# Crystals that contain oxygen: refractive index and maximum zone-centre phonon frequency without LO shift

The table below lists the refractive index and maximum zone-centre phonon frequency without LO shift of 11 crystals that contain oxygen, calculated with LDA in Quantum ESPRESSO 7.5.

| crystal | structure | long-wavelength refractive index | max. phonon at Γ, no LO shift (cm⁻¹) |
|---|---|---|---|
| SnO2 | Fd-3m | 1.63 | 976.75 |
| CO2 | Fd-3m | 1.69 | 1397.43 |
| TiO2 | Fd-3m | 1.79 | 1014.61 |
| BaO2 | I4/mmm | 1.93 | 939.10 |
| GeO2 | rutile | 2.07 | 840.13 |
| SnO2 | P3_221 | 2.09 | 746.89 |
| LaClO | P4/nmm | 2.13 | 472.07 |
| HfGeO4 | Cmmm | 2.15 | 817.98 |
| BaSrHfTiO6 | Pmm2 | 2.26 | 813.01 |
| ZrO2 | P2_1/c | 2.30 | 752.73 |
| ZrO2 | P4_2/nmc | 2.37 | 661.60 |

Of all entries, LaClO has the lowest maximum zone-centre phonon frequency without LO shift at 472.07 cm⁻¹, and CO2 the highest at 1397.43 cm⁻¹. Crystals with a higher maximum zone-centre phonon frequency without LO shift mostly have a lower refractive index. For ZrO2 (P2_1/c) (maximum zone-centre phonon frequency without LO shift 752.73 cm⁻¹, refractive index 2.30) and LaClO (maximum zone-centre phonon frequency without LO shift 472.07 cm⁻¹, refractive index 2.13), the tendency fails: the higher maximum zone-centre phonon frequency without LO shift belongs to ZrO2 (P2_1/c), yet its refractive index is higher. A further case of this kind is HfGeO4 compared with SnO2 (P3_221). Although HfGeO4 has the higher maximum zone-centre phonon frequency without LO shift of the two, at 817.98 cm⁻¹ against 746.89 cm⁻¹, its refractive index is higher, at 2.15 against 2.09.